Table of maximum atomic spin moment and degree of spin polarisation near the Fermi level for crystals of space group P2/m

Calculations with PBEsol in SIESTA 5.4.2 were carried out for 10 crystals of space group P2/m, and the resulting maximum atomic spin moment and degree of spin polarisation near the Fermi level are collected below. All calculations were performed on structures relaxed with PBE. The mean atomic mass is not a result of the calculations but follows from the formula.

```
crystal   max. spin moment of an atom (μB)  mean atomic mass (u)  degree of spin polarisation (%)
MnCu5                                 3.54                  62.1                            36.61
NaCr2S4                               2.79                  36.5                            97.18
Fe2CoNi                               2.67                  57.3                            67.66
FeCoNi                                2.64                  57.8                            61.73
Mn2CoNi                               2.15                  56.9                            10.08
Li2VInO4                              1.83                  30.5                           100.00
Li2VGaO4                              1.80                  24.8                           100.00
Li2ScVO4                              1.76                  21.7                           100.00
CoNiCu2                               1.68                  61.2                            65.73
NaFe2S4                               1.44                  37.6                            97.31
```

A mean degree of spin polarisation near the Fermi level of 100.00 % is obtained for the 3 crystals that contain vanadium, compared with 62.33 % for the rest. A higher degree of spin polarisation near the Fermi level mostly goes with a lower mean atomic mass. An exception is seen for CoNiCu2 and Mn2CoNi: CoNiCu2 has the higher degree of spin polarisation near the Fermi level of the two (65.73 % against 10.08 %), yet its mean atomic mass is higher (61.2 u against 56.9 u).